**Calculated maximum shift of a host atom, outward shift of the neighbours, maximum gap near the Fermi level and defect formation energy for point defects in crystals that contain sulfur**

I ran rev-vdW-DF2 calculations in VASP for 8 point defects in crystals that contain sulfur. The table gives their maximum shift of a host atom, outward shift of the neighbours, maximum gap near the Fermi level and defect formation energy.

```
crystal     crystal structure                                                     defect  max. shift of a host atom (Å)  mean outward shift of neighbours (Å)  max. gap near the Fermi level (eV)  defect formation energy (eV)
Mo2Se3S                  P3m1                         Se-on-S antisite, cell of 24 atoms                           0.03                                 0.029                                 0.7                           0.5
SnSeS                    P3m1           S-on-Sn antisite (site 3 of 4), cell of 36 atoms                           0.13                                -0.114                                 0.5                           1.8
W2SeS3                   P3m1  Se-on-W antisite (next to 3 S and 3 Se), cell of 24 atoms                           0.16                                 0.080                                 0.5                           5.7
ZnIn2S4                   R3m                        In-on-Zn antisite, cell of 28 atoms                           0.14                                 0.107                                 0.7                           0.2
W2Mo2Te5S3                 Pm           Te-on-S antisite (site 2 of 3), cell of 24 atoms                           0.07                                 0.067                                 0.4                           1.2
W2TeSe2S                 P3m1  Se-on-W antisite (next to 3 S and 3 Se), cell of 24 atoms                           0.19                                 0.099                                 0.3                           4.7
PdPtSe2S2                 P-1          Pd-on-Pt antisite (site 2 of 2), cell of 24 atoms                           0.03                                 0.011                                 0.2                           0.0
GaBS2                   P-6m2                         Ga-on-B antisite, cell of 32 atoms                           0.30                                 0.299                                 1.2                          -0.3
```

Crystals with a larger outward shift of the neighbours mostly have a larger maximum shift of a host atom as well. It is a tendency, not a strict rule. The Se-on-S antisite in Mo2Se3S is one case that doesn't fit. Its outward shift of the neighbours of 0.029 Å is larger than the -0.114 Å of the S-on-Sn antisite in SnSeS. Its maximum shift of a host atom of 0.03 Å is smaller than the 0.13 Å of the S-on-Sn antisite in SnSeS. The defects carry no charge. Their energies count atoms as exchanged with the pure elements.